Computed volume per atom and maximum atomic spin moment, crystals that contain iron

Entries: 11 crystals that contain iron. Columns: volume per atom and maximum atomic spin moment, as calculated with PBE in VASP. Only the mean atomic mass is not computed here. It is derived from the formula.

```
crystal                  volume per atom (Å³)  max. spin moment of an atom (μB)  mean atomic mass (u)
Ba2Ca2Al3Fe2 (P6_3/mmc)                 26.58                              2.45                 60.83
LaFeBi (Pnma)                           24.96                              2.37                134.58
LaGaFe2Sn2 (P2_1/m)                     19.79                              1.78                 92.96
Lu3TlFe6Ni2 (P6_3/mmc)                  15.72                              2.20                 98.48
BiFeO3 (P4mm)                           13.99                              3.91                 62.56
Fe2Mo3B (P4_132)                        13.04                              2.20                 68.39
Fe3Ni3Pt (R3m)                          12.24                              2.77                 76.96
Fe3Ni7Pt2 (Pmmm)                        12.04                              3.02                 80.71
Lu2Fe17C3 (R-3m)                        11.98                              2.60                 60.70
Cr6Fe16Si7 (Fm-3m)                      11.67                              1.85                 48.35
FeNi2 (Cmmm)                            11.18                              2.76                 57.74
```

The maximum atomic spin moment and the volume per atom show no clear relation in this table. The maximum atomic spin moment spans 1.78 μB (LaGaFe2Sn2) to 3.91 μB (BiFeO3). Measured volumes are usually slightly smaller than those from PBE, so measured densities are slightly higher. Caveat: the calculations say nothing on whether all these crystals can be made, and some are paper crystals only.